Calculated band gaps of crystals that contain tellurium

For 11 crystals that contain tellurium, the table gives band gaps as calculated with HSE06+D3(BJ) in VASP. These calculations use structures previously relaxed with PBEsol. The formula alone fixes the mean atomic mass, so it is not a result of the calculations.

```
crystal             mean atomic mass (u)  band gap (eV)
MgTe (zinc blende)                    76            3.3
Mg2TeS (P3m1)                         52            2.4
ZnTe (wurtzite)                       96            2.3
ZnTe (zinc blende)                    96            2.3
Zn2TeSe (Pmn2_1)                      84            1.9
CaCu2SiTe4 (I-42m)                    88            1.7
CdTe (zinc blende)                   120            1.6
Zn3CdHgTe5 (Cm)                      115            1.5
CdCu2SiTe4 (I-42m)                    97            1.2
ZnTe (NiAs type)                      96            0.0
AgSbTe2 (R-3m)                       121            0.0
```

Crystals with a larger band gap mostly have a lower mean atomic mass. One exception is CdTe. Its band gap is larger than that of ZnTe (NiAs type), 1.6 eV against 0.0 eV, but its mean atomic mass is higher, 120 u against 96 u. One more counterexample is given by ZnTe (wurtzite) and CaCu2SiTe4. The band gap of ZnTe (wurtzite), 2.3 eV, is larger than the 1.7 eV of CaCu2SiTe4, yet the mean atomic mass of ZnTe (wurtzite), 96 u, is higher than the 88 u of CaCu2SiTe4.